For 18 crystals of space group C2/m, the formation energy and mean nearest-neighbour distance were calculated with PET-MAD-S 1.6 using UPET 0.3.1. The results are collected in the following table. Unlike the other columns, the mean atomic mass is derived from the formula alone and was not calculated.

<table>
<tr><th>crystal</th><th>formation energy (eV/atom)</th><th>mean nearest-neighbour distance (Å)</th><th>mean atomic mass (u)</th></tr>
<tr><td>W3Mo2</td><td>-0.004</td><td>2.73</td><td>149</td></tr>
<tr><td>Ir5Ru</td><td>-0.015</td><td>2.70</td><td>177</td></tr>
<tr><td>ZrMoN2</td><td>-1.105</td><td>2.19</td><td>54</td></tr>
<tr><td>Cu5AuSn6</td><td>-0.004</td><td>2.60</td><td>102</td></tr>
<tr><td>Zr2TiN3</td><td>-1.936</td><td>2.21</td><td>45</td></tr>
<tr><td>AuSbS2</td><td>-0.038</td><td>2.64</td><td>96</td></tr>
<tr><td>ZrTa6C7</td><td>-0.786</td><td>2.23</td><td>90</td></tr>
<tr><td>Cu3SbTe4</td><td>0.009</td><td>2.69</td><td>103</td></tr>
<tr><td>Y2ScInN4</td><td>-1.529</td><td>2.33</td><td>49</td></tr>
<tr><td>Ga3InN4</td><td>-0.087</td><td>2.09</td><td>48</td></tr>
<tr><td>Cs4RbF5</td><td>-2.880</td><td>2.92</td><td>71</td></tr>
<tr><td>Zr2HfN3</td><td>-1.964</td><td>2.26</td><td>67</td></tr>
<tr><td>Ta3V2C5</td><td>-0.669</td><td>2.12</td><td>70</td></tr>
<tr><td>Y2AlGe2Sn</td><td>-0.661</td><td>2.84</td><td>78</td></tr>
<tr><td>Ta2WMo2</td><td>-0.082</td><td>2.76</td><td>148</td></tr>
<tr><td>Hf4Ta3C7</td><td>-0.985</td><td>2.26</td><td>96</td></tr>
<tr><td>YSc8Ga2InN12</td><td>-1.623</td><td>2.21</td><td>36</td></tr>
<tr><td>Sb2AsPF</td><td>-0.517</td><td>2.34</td><td>74</td></tr>
</table>

At the two ends of the range in formation energy are Cs4RbF5, with -2.880 eV/atom, and Cu3SbTe4, with 0.009 eV/atom. There is a general tendency for the mean atomic mass to be higher in crystals with a higher formation energy. One departure from the trend concerns Ga3InN4 and Cs4RbF5. With a formation energy of -0.087 eV/atom, Ga3InN4 lies above Cs4RbF5 at -2.880 eV/atom, but its mean atomic mass, 48 u, is lower than that of Cs4RbF5, 71 u. The tendency likewise fails for Sb2AsPF relative to Hf4Ta3C7. With values of -0.517 eV/atom and -0.985 eV/atom, the formation energy of Sb2AsPF is higher, whereas its mean atomic mass (74 u) is lower than that of Hf4Ta3C7 (96 u). Dividing the table into the 6 crystals that contain nitrogen and the remainder gives mean formation energies of -1.374 eV/atom and -0.553 eV/atom, respectively.